For 13 crystals that contain nickel, the table lists the Debye temperature and elastic constant C33 as computed with PET-OMat-S. I ran all calculations in UPET 0.3.1.

| crystal | structure | elastic Debye temperature (K) | C33 (GPa) |
|---|---|---|---|
| Fe5NiTe6 | P-3m1 | 256.13 | 90.14 |
| Mn2NiCu | R3m | 479.52 | 336.80 |
| ScNi3B2 | P6/mmm | 623.17 | 342.53 |
| Mn9Ni2Pt | P4/mmm | 461.06 | 220.91 |
| NiIrRu2 | P-6m2 | 423.45 | 474.27 |
| Ni2PtRu2Si10 | R3m | 319.52 | 207.79 |
| Fe3CoNiPt | P4mm | 362.40 | 244.43 |
| FeNiAs4 | R-3m | 288.01 | 158.67 |
| Ni2RhRu | P3m1 | 424.40 | 372.85 |
| HfFeCo3Ni3 | P4mm | 405.06 | 228.40 |
| NiRu2Si6 | I4/mmm | 327.27 | 194.88 |
| FeNiPdPt | R3m | 328.74 | 299.31 |
| NiIr3 | P4/mmm | 408.94 | 403.03 |

In terms of elastic constant C33, NiIrRu2 (474.27 GPa) and Fe5NiTe6 (90.14 GPa) mark the two ends of the set. I observe a tendency for the elastic constant C33 to increase along with the Debye temperature, with some exceptions. An exception: Mn2NiCu has a higher Debye temperature than NiIrRu2 (479.52 K against 423.45 K), yet its elastic constant C33 of 336.80 GPa is lower than the 474.27 GPa of NiIrRu2. For HfFeCo3Ni3 and NiIr3, the elastic constants C33 (228.40 GPa and 403.03 GPa) differ clearly, although the Debye temperatures (405.06 K and 408.94 K) are nearly the same. Averaged over the 5 crystals that contain iron, the elastic constant C33 is 204.19 GPa. The remaining crystals average 319.13 GPa.